We calculate the elastic constant C33 and bulk modulus of 9 crystals of space group R-3m with MACE-MPA-0, using MACE, and collect the results in the table below.

```
crystal,C33 (GPa),bulk modulus (GPa)
MnCdS2,108,72.8
Hf3Ta5C8,639,349.3
Lu2BiAs,108,65.4
Y4GaN5,302,154.8
YZrN2,361,198.0
LiSbO2,102,79.6
Al3Cu4,150,104.2
FePd4,275,152.6
NiAg,202,122.5
```

A higher bulk modulus largely goes together with a higher elastic constant C33, though not for every pair of crystals. Compared with Lu2BiAs, LiSbO2 has a higher bulk modulus (79.6 GPa against 65.4 GPa) but a lower elastic constant C33 (102 GPa against 108 GPa), contrary to the trend. Hf3Ta5C8 has the highest elastic constant C33 in the table (639 GPa), and LiSbO2 has the lowest elastic constant C33 (102 GPa).